For 14 films with (001) faces, the electron affinity and band gap come from calculations with HSE06 in VASP. The table collects them. Before these calculations, the structures had been relaxed with PBEsol.

<table>
<tr><th>crystal</th><th>crystal structure</th><th>film</th><th>electron affinity (eV)</th><th>band gap (eV)</th></tr>
<tr><td>GeSnO4(001)</td><td>P-42_1m</td><td>12.2 Å</td><td>5.403</td><td>1.7</td></tr>
<tr><td>ZnWO4(001)</td><td>–</td><td>7 Å, O at the surface</td><td>5.300</td><td>3.4</td></tr>
<tr><td>TiSiO4(001)</td><td>P2_1</td><td>4.8 Å</td><td>4.960</td><td>2.2</td></tr>
<tr><td>Zr3S2O4(001)</td><td>–</td><td>8 Å, S at the surface</td><td>4.803</td><td>2.5</td></tr>
<tr><td>PbTe(001)</td><td>–</td><td>10 Å, Pb at the surface</td><td>3.522</td><td>1.2</td></tr>
<tr><td>Si3Ge2(001)</td><td>C2/m</td><td>10.6 Å, H-capped</td><td>3.359</td><td>1.9</td></tr>
<tr><td>SiGe2H(001)</td><td>–</td><td>10 Å, H-capped, H at the surface</td><td>3.307</td><td>1.7</td></tr>
<tr><td>ZrTiO4(001)</td><td>P2/c</td><td>7.6 Å</td><td>3.147</td><td>4.0</td></tr>
<tr><td>CdPbF4(001)</td><td>–</td><td>8 Å, Cd at the surface</td><td>3.036</td><td>5.2</td></tr>
<tr><td>KNaCl2(001)</td><td>–</td><td>12 Å, Na at the surface</td><td>1.790</td><td>6.0</td></tr>
<tr><td>YbH2(001)</td><td>Pnma</td><td>9.8 Å</td><td>1.262</td><td>3.8</td></tr>
<tr><td>CsI(001)</td><td>rock salt</td><td>11.4 Å</td><td>1.248</td><td>4.9</td></tr>
<tr><td>AlN(001)</td><td>rock salt</td><td>12.2 Å</td><td>1.239</td><td>4.3</td></tr>
<tr><td>CsRbCl2(001)</td><td>–</td><td>14 Å, Rb at the surface</td><td>1.117</td><td>5.9</td></tr>
</table>

- Crystals with a larger electron affinity mostly have a smaller band gap.
- An exception to the trend: ZnWO4(001) has a larger electron affinity than SiGe2H(001) (5.300 eV against 3.307 eV), but a larger band gap (3.4 eV against 1.7 eV).
- The 5 crystals that contain oxygen have a mean electron affinity of 4.723 eV. The others have a mean of 2.209 eV.